Below are the minimum direct gap and effective hole mass of 9 crystals that contain indium. The values come from r2SCAN calculations done in VASP 6.6.1, not from measurement. We did not relax the structures with the same method: that step was done with PBE.

<table>
<tr><th>crystal</th><th>structure</th><th>minimum direct gap (eV)</th><th>hole mass (mₑ)</th></tr>
<tr><td>AlIn5N6</td><td>P31m</td><td>0.51</td><td>0.2</td></tr>
<tr><td>In2SeS</td><td>Pmn2_1</td><td>1.85</td><td>0.6</td></tr>
<tr><td>AlInP2</td><td>R3m</td><td>1.95</td><td>0.3</td></tr>
<tr><td>Al2Ga2InAs5</td><td>Cm</td><td>1.00</td><td>0.2</td></tr>
<tr><td>AlIn3P4</td><td>P-43m</td><td>1.54</td><td>0.2</td></tr>
<tr><td>ScInN2</td><td>Cm</td><td>1.88</td><td>0.7</td></tr>
<tr><td>Al6InAs6P</td><td>Imm2</td><td>1.64</td><td>0.3</td></tr>
<tr><td>AlInS3</td><td>P6_3/mmc</td><td>1.58</td><td>0.9</td></tr>
<tr><td>Sc2GaInO6</td><td>R3</td><td>3.86</td><td>1.5</td></tr>
</table>

The effective hole mass and the minimum direct gap broadly follow each other in this table: where one is larger, the other is mostly larger. An example that does not fit is AlInS3, whose effective hole mass (0.9 mₑ) is larger than that of AlInP2 (0.3 mₑ), although its minimum direct gap (1.58 eV) is smaller than that of AlInP2 (1.95 eV). Averaged over the 6 crystals that contain aluminium, the effective hole mass is 0.3 mₑ. For the rest it is 0.9 mₑ. The calculations do not establish that all of these crystals can be made, and a few of them exist only on paper.